# Films with (001) faces: ionisation energy, mean nearest-neighbour distance and minimum direct gap

For 13 films with (001) faces, the table gives the ionisation energy, mean nearest-neighbour distance and minimum direct gap as calculated with r2SCAN in the unnamed plane-wave code.

\begin{tabular}{lrrrrr}
\hline
crystal & crystal structure & film & ionisation energy (eV) & mean nearest-neighbour distance (Å) & minimum direct gap (eV) \\
\hline
ZnSb(001) & Pbca & 12.1 Å & 4.70 & 2.60 & 0.9 \\
HfSe2(001) & P2\_1/c & 9.9 Å & 5.54 & 2.56 & 1.4 \\
CdO(001) & rock salt & 4.7 Å & 5.01 & 2.34 & 1.8 \\
ZnMoO4(001) & P2/c & 7.3 Å & 7.90 & 1.82 & 2.8 \\
TiO2(001) & P4\_2/mnm & 8.8 Å & 6.63 & 1.80 & 2.9 \\
LiNbO3(001) & C2/c & 19.6 Å & 6.47 & 1.90 & 3.2 \\
SiO2(001) & rutile & 12.1 Å & 6.95 & 1.72 & 3.4 \\
TaGaO4(001) & P2/c & 7.4 Å & 7.07 & 1.89 & 3.5 \\
MgSiO3(001) & C2/m & 5.6 Å & 6.66 & 1.68 & 3.6 \\
WPbO4(001) & I4\_1/a & 9.0 Å & 7.32 & 1.91 & 3.7 \\
HfO2(001) & rutile & 14.6 Å & 5.84 & 2.02 & 4.2 \\
RbCl(001) & rock salt & 10.0 Å & 6.31 & 3.28 & 5.5 \\
RbF(001) & rock salt & 8.6 Å & 6.08 & 2.79 & 5.7 \\
\hline
\end{tabular}

In most cases, a crystal with a higher ionisation energy has a smaller mean nearest-neighbour distance. Compare WPbO4(001) and TiO2(001): the ionisation energy of WPbO4(001) is higher (7.32 eV against 6.63 eV), but its mean nearest-neighbour distance is larger (1.91 Å against 1.80 Å). Likewise, RbCl(001) has a higher ionisation energy than CdO(001) (6.31 eV against 5.01 eV), yet its mean nearest-neighbour distance is larger, at 3.28 Å against 2.34 Å. Of the crystals, 9 contain oxygen. Their mean ionisation energy is 6.65 eV, against 5.66 eV for the others. Of all entries, ZnMoO4(001) has the highest ionisation energy (7.90 eV) and ZnSb(001) the lowest ionisation energy (4.70 eV).